Mean nearest-neighbour distance and formation energy of crystals that contain tungsten from calculation

The table below gives the mean nearest-neighbour distance and formation energy for 16 crystals that contain tungsten. All values were obtained from vdW-DF-C09 calculations carried out in SIESTA 5.4.2.

```
crystal        structure  mean nearest-neighbour distance (Å)  formation energy (eV/atom)
WSO                 Cmmm                                 2.12                     -1.3366
Sr3CaZn2W2O12         P1                                 2.05                     -2.8988
Sr2MgWO6            I4/m                                 2.07                     -3.1196
TiWO5               Amm2                                 1.88                     -2.7281
W3MoO12             P4mm                                 1.83                     -2.3226
WMoTe2Se2          P-6m2                                 2.64                     -0.3738
HfTi2WO8              Pm                                 1.97                     -3.0984
Ti4NbW2MoSi8        Amm2                                 2.59                     -0.4055
TaW2                Fmmm                                 2.73                     -0.0759
TaNbW4              Cmmm                                 2.73                     -0.0698
TaWO4              I-4m2                                 1.99                     -2.4612
WSnTeS3           P2_1/m                                 2.51                     -0.4925
TaNbW2Te8          P-6m2                                 2.77                     -0.1819
TaNbW2S8           P-6m2                                 2.44                     -1.2914
WMo            CsCl type                                 2.73                     -0.0155
ReWTeS3           P2_1/m                                 2.46                     -0.6530
```

With a formation energy of -0.0155 eV/atom, WMo stands at the upper end of the range, while Sr2MgWO6, at -3.1196 eV/atom, marks the lower end. For the majority of entries, a crystal whose formation energy is higher than that of another also has a larger mean nearest-neighbour distance. This trend is not without exceptions. W3MoO12 has a higher formation energy than Sr2MgWO6 (-2.3226 eV/atom against -3.1196 eV/atom), yet its mean nearest-neighbour distance is smaller (1.83 Å against 2.07 Å). The mean formation energy is -2.5665 eV/atom among the 7 crystals that contain oxygen and -0.3955 eV/atom among the remaining ones.